The table below lists the band gap and ionisation energy of 12 films that contain tellurium. All values were calculated with r2SCAN in VASP 6.6.1. Before these calculations, the structures had been relaxed with a different method, PBEsol.

| crystal | crystal structure | film | band gap (eV) | ionisation energy (eV) |
|---|---|---|---|---|
| MgZnTe2(11-20) | R3m | 11.0 Å | 2.5 | 5.73 |
| Cd5TeSe2S2(100) | Imm2 | 6.4 Å | 2.0 | 5.88 |
| MgZn2Cd2Te5(010) | Imm2 | 6.7 Å | 1.8 | 5.36 |
| MgZnHg3Te5(100) | Imm2 | 9.1 Å | 1.3 | 5.31 |
| NaBiTe2(11-20) | R3m | 10.5 Å | 1.2 | 5.13 |
| Ge3TeSeS(010) | Cm | 4.0 Å | 1.2 | 5.07 |
| SiTe2(110) | I-42d | 20.0 Å | 1.1 | 5.65 |
| CdPb3Te4(100) | C2/m | 14.6 Å | 1.0 | 4.28 |
| YbPbTe2(001) | – | 12 Å, Pb at the surface | 0.9 | 4.27 |
| Pb4Te2SeS(010) | C2/m | 11.0 Å | 0.4 | 4.58 |
| GeSnTe2(010) | Cm | 6.4 Å | 0.4 | 4.57 |
| Sn2TeS(010) | Cm | 6.4 Å | 0.2 | 4.32 |

Across most of the table, the crystals with a higher ionisation energy are also the ones with a larger band gap. One exception is Pb4Te2SeS(010) compared with CdPb3Te4(100): its ionisation energy is higher, 4.58 eV against 4.28 eV, but its band gap of 0.4 eV is smaller than the 1.0 eV of CdPb3Te4(100). Taken together, the 3 crystals in the table that contain lead have a mean ionisation energy of 4.38 eV. For the other crystals, the mean is 5.22 eV. The highest ionisation energy in the table belongs to Cd5TeSe2S2(100) (5.88 eV), and the lowest to YbPbTe2(001) (4.27 eV).